# Table of estimated Vickers hardness, Debye temperature, band gap and longitudinal speed of sound for crystals that contain arsenic

We calculate the estimated Vickers hardness, Debye temperature, band gap and longitudinal speed of sound of 9 crystals that contain arsenic. We use LDA and run the calculations in CP2K. The table below shows the results.

```
crystal	structure	estimated Vickers hardness (GPa)	elastic Debye temperature (K)	band gap (eV)	longitudinal speed of sound (km/s)
Ga3InSb3As	Cm	4.8	257.10	0.00	4.1
AlInAs2	R3m	5.2	301.74	0.55	4.8
Al4SbAs3	P3m1	5.8	357.30	0.68	5.5
Ga3SbAs2	P3m1	5.8	302.65	0.00	4.6
Al4SbAs3	Cm	6.0	363.17	1.09	5.5
Al3SbAsP	P3m1	6.0	383.27	0.52	5.8
Al2Ga2SbAs3	Cmm2	6.1	337.36	0.48	5.1
Al6SbAs4P	C222	6.3	390.02	1.19	5.9
AlGa2As2N	P3m1	6.3	364.43	0.00	5.4
```

The mean band gap is 0.12 eV for the 4 crystals that contain gallium and 0.81 eV for all others. As a rule, a higher longitudinal speed of sound comes with a larger band gap. The rule is a tendency, not a law. An exception is AlGa2As2N against AlInAs2: AlGa2As2N has the higher longitudinal speed of sound of the two (5.4 km/s against 4.8 km/s), yet its band gap of 0.00 eV is smaller than that of AlInAs2 (0.55 eV).